Crystals of space group P4/mmm: density, elastic constant C44 and elastic constant C12

Using VASP with PBEsol, we calculated the density, elastic constant C44 and elastic constant C12 of 14 crystals of space group P4/mmm. The table summarises these values.

| crystal | density (g/cm³) | C44 (GPa) | C12 (GPa) |
|---|---|---|---|
| TaPt | 19.668 | 169.8 | 109.5 |
| IrRu | 17.779 | 291.9 | 134.3 |
| NbW3 | 16.654 | 117.0 | 223.4 |
| HfTa3C4 | 14.219 | 181.8 | 234.0 |
| TaCu | 13.950 | 112.7 | 169.9 |
| Ta2Cu | 13.490 | 43.1 | 145.3 |
| TiRu6Mo | 11.277 | 183.6 | 227.3 |
| Mn2FeNi | 8.294 | 138.8 | 181.9 |
| Ba2TiPbO6 | 7.359 | 83.8 | 93.1 |
| Al3NiAg2 | 6.800 | 61.8 | 115.4 |
| TaAl5CuMo | 6.615 | 105.0 | 147.8 |
| Ba2NbFeO6 | 6.546 | 96.7 | 93.1 |
| CsZn4Sb2As | 5.796 | 17.4 | 28.4 |
| SrAlS2F | 3.760 | 56.2 | 64.7 |

- There is a general tendency for the elastic constant C44 to be higher in crystals whose elastic constant C12 is higher.
- An exception appears with NbW3 and IrRu. The elastic constant C44 of NbW3 is lower (117.0 GPa, against 291.9 GPa for IrRu), even though NbW3 has the higher elastic constant C12 (223.4 GPa, against 134.3 GPa).
- Likewise, Ta2Cu and Ba2NbFeO6 do not follow the tendency. With 145.3 GPa, the elastic constant C12 of Ta2Cu is higher than the 93.1 GPa of Ba2NbFeO6, but its elastic constant C44 of 43.1 GPa is lower than the 96.7 GPa found for Ba2NbFeO6.